### Computed maximum gap near the Fermi level and substitution energy for point defects in crystals that contain thorium

This memo covers 8 point defects in crystals that contain thorium. Their maximum gap near the Fermi level and substitution energy come from PBEsol calculations run in the unnamed code and are given in the table that follows.

| crystal | crystal structure | defect | max. gap near the Fermi level (eV) | substitution energy (eV) |
|---|---|---|---|---|
| ThPdSn | half-Heusler | La-doped, cell of 24 atoms | 0.330 | 0.134 |
| ThSnI6 | P-31c | Y-doped, cell of 32 atoms | 1.629 | 0.698 |
| Th2SeN2 | I4/mmm | Br-doped, cell of 25 atoms | 1.793 | 0.890 |
| ThSeO | P4/nmm | Te-doped, cell of 24 atoms | 0.490 | 1.191 |
| ThSiO4 | I4_1/amd | Y-doped, cell of 48 atoms | 5.037 | 3.353 |
| ThTi2O6 | C2/c | Mn-doped, cell of 36 atoms | 2.049 | 4.188 |
| ThO2 | fluorite | H-doped, cell of 24 atoms | 4.018 | 6.063 |
| ThGeO4 | I4_1/amd | Ta-doped, cell of 36 atoms | 3.557 | 6.146 |

In most rows, a higher substitution energy is paired with a larger maximum gap near the Fermi level. Treat this as a tendency, not a rule. When Ta-doped ThGeO4 and Y-doped ThSiO4 are compared, the tendency is reversed: Ta-doped ThGeO4 has the higher substitution energy, 6.146 eV against 3.353 eV, yet its maximum gap near the Fermi level is smaller, 3.557 eV against 5.037 eV. Group the rows into the 5 crystals that contain oxygen and the rest. The first group has a mean maximum gap near the Fermi level of 3.030 eV, the second a mean of 1.251 eV. Of the crystals listed, Y-doped ThSiO4 has the largest maximum gap near the Fermi level (5.037 eV) and La-doped ThPdSn has the smallest maximum gap near the Fermi level (0.330 eV). Each defect is taken as neutral, and its energy is given for exchange of atoms with the pure elements.